# Computed band gaps of selected crystals that contain oxygen

This file covers 10 crystals that contain oxygen. Their band gaps are results of calculations with revPBE in SIESTA, not measured values. Prior to these calculations, all structures had been relaxed using PBE. The mean atomic mass is determined by the formula and is therefore independent of the method used.

| crystal | mean atomic mass (u) | band gap (eV) |
|---|---|---|
| LiFePO4 (Pnma) | 22.5 | 0.37 |
| CaCo4O8 (R-3m) | 31.1 | 0.00 |
| YAlO3 (R-3c) | 32.8 | 5.08 |
| CaHfAl2O6 (R32) | 36.9 | 3.90 |
| Zr2HfGeO8 (P-42m) | 46.8 | 3.78 |
| Ba2MnCoO6 (P4/mmm) | 48.5 | 0.00 |
| La2MnCoO6 (Fm-3m) | 48.8 | 0.00 |
| HfTiWMoO8 (Pmmm) | 52.8 | 0.00 |
| ZrHf3O8 (P-4m2) | 62.9 | 4.33 |
| La2O3 (P-3m1) | 65.2 | 3.91 |

Within the present data, the band gap gives little indication of the mean atomic mass.